## Table of surface energy and mean nearest-neighbour distance for films with (010) faces that contain oxygen

We ran MACE-MPA-0 calculations in MACE 0.3.16 on 10 films with (010) faces that contain oxygen, and the table shows the resulting surface energy and mean nearest-neighbour distance.

| crystal | crystal structure | film | surface energy (J/m²) | mean nearest-neighbour distance (Å) |
|---|---|---|---|---|
| TiZnO3(010) | Pna2_1 | 10.2 Å | 1.06 | 1.9047 |
| YTaO4(010) | P2_1/c | 9.9 Å | 0.94 | 1.9679 |
| Mg3ZnO4(010) | C2/m | 6.0 Å | 1.82 | 2.0126 |
| ZrGeO4(010) | P2_1/c | 9.3 Å | 0.87 | 1.8791 |
| TiNb3O8(010) | Cmmm | 3.5 Å | 1.16 | 1.9693 |
| GeSnO4(010) | P2_1/c | 9.4 Å | 0.96 | 1.9086 |
| LaTaO4(010) | Cmc2_1 | 22.5 Å | 0.69 | 2.0368 |
| TiSiO4(010) | Cmmm | 6.2 Å | 0.57 | 1.7927 |
| NbGaO4(010) | Cmmm | 13.4 Å | 0.27 | 1.9742 |
| TiO2(010) | Pbca | 13.8 Å | 0.76 | 1.8664 |

- We could not find any clear connection between the mean nearest-neighbour distance and the surface energy in these crystals.
- Mg3ZnO4(010) shows the highest surface energy in this set, 1.82 J/m², and NbGaO4(010) the lowest, 0.27 J/m².
- Although the mean nearest-neighbour distance of TiNb3O8(010) (1.9693 Å) is almost equal to that of NbGaO4(010) (1.9742 Å), the two crystals differ markedly in surface energy: 1.16 J/m² against 0.27 J/m².